## Band gaps of crystals of three elements: calculated values

We calculated the band gaps of 10 crystals of three elements with SCAN, using VASP, and collected the results in the table below. All calculations used structures previously relaxed with rVV10. The mean atomic mass was not a result of the calculations but followed from the chemical formula.

| crystal | structure | mean atomic mass (u) | band gap (eV) |
|---|---|---|---|
| AlB3N4 | P-6m2 | 14.43 | 3.762 |
| AlBN2 | P-6m2 | 16.45 | 3.405 |
| Al3BN4 | P-6m2 | 18.47 | 2.266 |
| WMo3Te8 | Pmm2 | 124.37 | 0.863 |
| PtSn3S8 | P-3m1 | 67.31 | 0.814 |
| PtMo3Te8 | Pmm2 | 125.31 | 0.000 |
| Mo3SnTe8 | Pmm2 | 118.95 | 0.000 |
| PtSn3Se8 | P-3m1 | 98.58 | 0.000 |
| PtSn3Te8 | P-3m1 | 131.00 | 0.000 |
| Ga2Ge2Te5 | P-3m1 | 102.52 | 0.000 |

Grouping the crystals showed a mean band gap of 3.144 eV for the 3 that contain boron, against 0.240 eV for all others. The data showed a general tendency for the mean atomic mass to be lower where the band gap was larger. The comparison of WMo3Te8 with PtSn3Se8 ran counter to this: a band gap of 0.863 eV against 0.000 eV came with a mean atomic mass of 124.37 u against 98.58 u, so the mean atomic mass of WMo3Te8 was higher.